For 9 crystals of space group I4/mmm that contain silicon I calculated the volume per atom and density with PBEsol, running the calculations in VASP. The results are in the table that follows. The column for mean atomic mass needs no calculation. It follows from the formula of each crystal.

| crystal | mean atomic mass (u) | volume per atom (Å³) | density (g/cm³) |
|---|---|---|---|
| SiO2 | 20 | 17.6 | 1.88 |
| MgSi3 | 27 | 15.5 | 2.90 |
| Si2N | 23 | 12.9 | 3.01 |
| VSi2 | 36 | 12.5 | 4.74 |
| YRu2Si2 | 69 | 16.3 | 7.09 |
| TaSi3 | 66 | 14.3 | 7.69 |
| Ni11Si4 | 51 | 10.8 | 7.76 |
| TaSi2 | 79 | 14.4 | 9.10 |
| LuAu2Si2 | 125 | 17.8 | 11.64 |

Knowing the mean atomic mass of a crystal in this table tells me little about its volume per atom. The largest volume per atom in the table belongs to LuAu2Si2, at 17.8 Å³, and the smallest to Ni11Si4, at 10.8 Å³.